# Effective electron mass and band gap of crystals of three elements

Using CP2K with LDA, the effective electron mass and band gap were calculated for 9 crystals of three elements, and the results are collected in the table below. For the relaxation of the crystal structures, PBE was used, a different method from the one behind these values. The mean atomic mass is included for comparison. It is found from the formula rather than from the calculations.

```json
[
  {"crystal": "Si3Ge3N8", "structure": "R3", "electron mass (mₑ)": 0.4, "mean atomic mass (u)": 29.59, "band gap (eV)": 2.9},
  {"crystal": "Si3Ge3N8", "structure": "C2", "electron mass (mₑ)": 0.4, "mean atomic mass (u)": 29.59, "band gap (eV)": 2.8},
  {"crystal": "TiMn3O6", "structure": "R3", "electron mass (mₑ)": 3.7, "mean atomic mass (u)": 30.87, "band gap (eV)": 0.4},
  {"crystal": "MgZn4O5", "structure": "I-4m2", "electron mass (mₑ)": 0.2, "mean atomic mass (u)": 36.58, "band gap (eV)": 0.9},
  {"crystal": "AlGa7N8", "structure": "Cm", "electron mass (mₑ)": 0.2, "mean atomic mass (u)": 39.19, "band gap (eV)": 1.9},
  {"crystal": "Sc2InN3", "structure": "Immm", "electron mass (mₑ)": 0.4, "mean atomic mass (u)": 41.13, "band gap (eV)": 1.0},
  {"crystal": "ScInO3", "structure": "R32", "electron mass (mₑ)": 0.3, "mean atomic mass (u)": 41.55, "band gap (eV)": 2.6},
  {"crystal": "ScInO3", "structure": "R-3", "electron mass (mₑ)": 0.4, "mean atomic mass (u)": 41.55, "band gap (eV)": 2.9},
  {"crystal": "K3SbS4", "structure": "Cmc2_1", "electron mass (mₑ)": 0.5, "mean atomic mass (u)": 45.91, "band gap (eV)": 1.9}
]
```

For this set of crystals, the effective electron mass does not follow the band gap in any obvious way.